### Change in volume per atom, distance to the site's neighbours and density of states near the Fermi level across gold-doped crystals

We calculated the change in volume per atom, distance to the site's neighbours and density of states near the Fermi level for 18 gold-doped crystals, using r2SCAN in the unnamed plane-wave code, and collected the results in the table that follows.

| crystal | crystal structure | defect | change in volume (%) | mean distance to neighbours (Å) | DOS within 0.4 eV of the Fermi level (states/eV per atom) |
|---|---|---|---|---|---|
| Sb | R-3m | Au-doped, cell of 32 atoms | −2.28 | 2.9817 | 0.3 |
| ZrAg | P4/nmm | Au-doped, cell of 32 atoms | −0.07 | 3.1282 | 0.5 |
| AlPt | P2_13 | Au-doped, cell of 64 atoms | 0.28 | 2.6711 | 0.2 |
| TiPd3 | P6_3/mmc | Au-doped, cell of 48 atoms | 0.40 | 2.7842 | 0.5 |
| TaPd3 | I4/mmm | Au-doped, cell of 36 atoms | 0.42 | 2.8045 | 0.4 |
| TiPt3 | P6_3/mmc | Au-doped, cell of 32 atoms | 0.46 | 2.7944 | 0.5 |
| AgPt3 | Cu3Au type | Au-doped, cell of 32 atoms | 0.47 | 2.8286 | 0.8 |
| V3Pd | Pm-3n | Au-doped, cell of 32 atoms | 0.48 | 2.6990 | 1.3 |
| Cu3Pt | Cu3Au type | Au-doped, cell of 32 atoms | 0.50 | 2.6280 | 0.4 |
| Ru | hcp | Au-doped, cell of 36 atoms | 0.71 | 2.7297 | 0.8 |
| ZrPd7As2 | I4/mmm | Au-doped, cell of 30 atoms | 0.73 | 2.8655 | 0.4 |
| AlIr | CsCl type | Au-doped, cell of 32 atoms | 1.21 | 2.6301 | 0.3 |
| SrGa2NiPt | P4/nmm | Au-doped, cell of 30 atoms | 1.67 | 2.5769 | 0.5 |
| Fe | fcc | Au-doped, cell of 27 atoms | 1.69 | 2.6322 | 0.9 |
| Al3Co | P4/mmm | Au-doped, cell of 32 atoms | 1.91 | 2.6499 | 0.4 |
| FeNi | P4/mmm | Au-doped, cell of 32 atoms | 2.15 | 2.5962 | 0.6 |
| Ni3C | R-3c | Au-doped, cell of 32 atoms | 2.70 | 2.1267 | 0.5 |
| Co3NiSi4 | R3 | Au-doped, cell of 32 atoms | 2.79 | 2.6202 | 0.4 |

Of all the crystals here, the change in volume per atom is largest for Au-doped Co3NiSi4 (2.79 %) and smallest for Au-doped Sb (−2.28 %). On the whole, the larger the change in volume per atom, the smaller the distance to the site's neighbours, as a rule rather than without fail.

Compare Au-doped ZrPd7As2 with Au-doped AlPt. The change in volume per atom is larger for Au-doped ZrPd7As2 (0.73 % against 0.28 %), but the distance to the site's neighbours of Au-doped ZrPd7As2 is larger (2.8655 Å against 2.6711 Å). If you split the table, the 4 crystals that contain nickel come to a mean change in volume per atom of 2.33 %, and the rest to 0.49 %.